# Results for crystals that contain tin: density, formation energy and volume per atom

Calculated density, formation energy and volume per atom for 9 crystals that contain tin are tabulated here. Method: rVV10, program: unnamed code.

| crystal | structure | density (g/cm³) | formation energy (eV/atom) | volume per atom (Å³) |
|---|---|---|---|---|
| ZnGe2SnO4 | Pmm2 | 4.94 | -1.2323 | 16.53 |
| Zr2MoSnSe8 | P2/m | 5.51 | -0.7857 | 25.84 |
| TiMo2Sn2S10 | P-3m1 | 4.26 | -0.6976 | 20.71 |
| TiSnSe4 | Pmn2_1 | 5.30 | -0.6376 | 25.22 |
| TiSnPb2S6 | Fm-3m | 5.41 | -0.5408 | 23.76 |
| MgCd3Sn2Se6 | P4mm | 5.19 | -0.3185 | 28.60 |
| SnTeS | P3m1 | 5.50 | -0.2205 | 28.00 |
| Sn4TeS7 | P3m1 | 4.68 | -0.2027 | 24.43 |
| Re2Sn2Te7Se | P3m1 | 7.58 | 0.1599 | 28.88 |

Where the density is higher, the volume per atom is larger in most cases. Not every pair follows this. For Zr2MoSnSe8 the density is 5.51 g/cm³, for MgCd3Sn2Se6 it is 5.19 g/cm³, yet the volume per atom of Zr2MoSnSe8, at 25.84 Å³, is smaller than the 28.60 Å³ of MgCd3Sn2Se6. The density follows from two numbers, the mean atomic mass in u and the volume per atom in Å³. Their ratio times 1.6605 is the density in g/cm³. Re2Sn2Te7Se has the highest density (7.58 g/cm³), TiMo2Sn2S10 the lowest (4.26 g/cm³). Crystals that contain selenium, 4 in all, show a mean density of 5.89 g/cm³. For the others the mean is 4.96 g/cm³.